Below are 7 crystals that contain lead. The basal-plane product of resistivity and mean free path, density, formation energy and minimum optical phonon frequency in the table come from PBEsol calculations run in VASP.

<table>
<tr><th>crystal</th><th>structure</th><th>basal-plane product of resistivity and mean free path (×10⁻¹⁶ Ω m²)</th><th>density (g/cm³)</th><th>formation energy (eV/atom)</th><th>min. optical phonon at Γ (cm⁻¹)</th></tr>
<tr><td>TaPbSe2</td><td>P-6m2</td><td>13.846</td><td>9.55</td><td>-0.6815</td><td>20.1</td></tr>
<tr><td>ZrPb3</td><td>I4/mmm</td><td>14.381</td><td>11.35</td><td>0.0171</td><td>46.1</td></tr>
<tr><td>Ga2PbH2</td><td>P-3m1</td><td>26.140</td><td>7.71</td><td>0.1730</td><td>30.6</td></tr>
<tr><td>Pd2Pb3</td><td>P-3m1</td><td>12.097</td><td>11.98</td><td>-0.1448</td><td>55.1</td></tr>
<tr><td>InCuPb2</td><td>P4/mmm</td><td>9.776</td><td>10.25</td><td>0.2545</td><td>-41.5</td></tr>
<tr><td>SrSi2Pb2</td><td>P-3m1</td><td>23.870</td><td>6.63</td><td>-0.0166</td><td>67.8</td></tr>
<tr><td>PtPb</td><td>NiAs type</td><td>8.518</td><td>15.22</td><td>-0.2120</td><td>73.7</td></tr>
</table>

Of all entries, Ga2PbH2 has the largest basal-plane product of resistivity and mean free path (26.140 ×10⁻¹⁶ Ω m²), while the basal-plane product of resistivity and mean free path of PtPb is smallest (8.518 ×10⁻¹⁶ Ω m²). There is a tendency for the density to be lower where the basal-plane product of resistivity and mean free path is larger. Compare ZrPb3 with TaPbSe2: at 14.381 ×10⁻¹⁶ Ω m² against 13.846 ×10⁻¹⁶ Ω m², the basal-plane product of resistivity and mean free path of ZrPb3 is larger, while its density of 11.35 g/cm³ is higher than the 9.55 g/cm³ of TaPbSe2. In the phonon table, a negative frequency stands for an imaginary one. Any imaginary mode means the structure is not stable in this form.